Calculations with PBE in GPAW give the maximum atomic spin moment and gap between filled and empty levels for each of the 11 point defects in crystals that contain fluorine in the table.

| crystal | crystal structure | defect | max. spin moment of an atom (μB) | gap between filled and empty levels (eV) |
|---|---|---|---|---|
| MgF2 | P4_2/mnm | F vacancy, cell of 23 atoms | 0.04 | 0.52 |
| BaZnBO3F | P-6 | F vacancy, cell of 27 atoms | 0.10 | 0.38 |
| RbBiF6 | R-3 | F vacancy, +2% biaxial strain in the (0001) plane, cell of 23 atoms | 0.18 | 0.44 |
| BaSrF4 | Pmn2_1 | Sr vacancy, cell of 23 atoms | 0.20 | 0.00 |
| BaSn2PbF8 | – | F vacancy (site 4 of 4), sheet, cell of 23 atoms | 0.23 | 1.08 |
| BaSr3F8 | Pm-3m | H interstitial, cell of 25 atoms | 0.26 | 3.52 |
| RhF3 | R-3c | F vacancy, cell of 31 atoms | 0.36 | 0.00 |
| Pb2BrClF2 | P4mm | S-doped, cell of 24 atoms | 0.42 | 0.47 |
| K2TiF6 | P-3m1 | Ti interstitial, cell of 28 atoms | 0.51 | 0.00 |
| NaAuF4 | I4/mcm | F vacancy, cell of 23 atoms | 0.52 | 0.77 |
| LuF3 | P-3m1 | Zr-doped, +1.2% biaxial strain in the (0001) plane, cell of 36 atoms | 0.69 | 0.00 |

A mean gap between filled and empty levels of 1.25 eV is found for the 4 crystals that contain barium, against 0.31 eV for the remaining ones. The gap between filled and empty levels does not rise or fall with the maximum atomic spin moment in any consistent manner here.